**Calculated lattice parameter c, band gap and volume per atom of crystals of space group P4_2/mnm**

This table contains lattice parameter c, band gap and volume per atom of 6 crystals of space group P4_2/mnm. The values come from WC calculations run in SIESTA 5.4.2.

| crystal | c (Å) | band gap (eV) | volume per atom (Å³) |
|---|---|---|---|
| CrO2 | 2.90 | 0.00 | 9.3 |
| ZnO | 3.25 | 0.94 | 12.3 |
| MgO | 3.30 | 3.18 | 12.7 |
| CdO | 3.66 | 0.00 | 17.0 |
| ZnS | 3.86 | 2.40 | 20.7 |
| ZnSe | 4.07 | 1.44 | 24.3 |

ZnSe has the largest volume per atom, at 24.3 Å³. CrO2 has the smallest, at 9.3 Å³. For every pair of crystals in the table, the one with the larger value of volume per atom also has the larger value of lattice parameter c. Of the crystals listed, 3 contain zinc. Their mean volume per atom is 19.1 Å³, against 13.0 Å³ for the others. The volume per atom increases steadily through the series ZnO 12.3 Å³, ZnS 20.7 Å³, ZnSe 24.3 Å³, in which one element is replaced by the next heavier member of its group.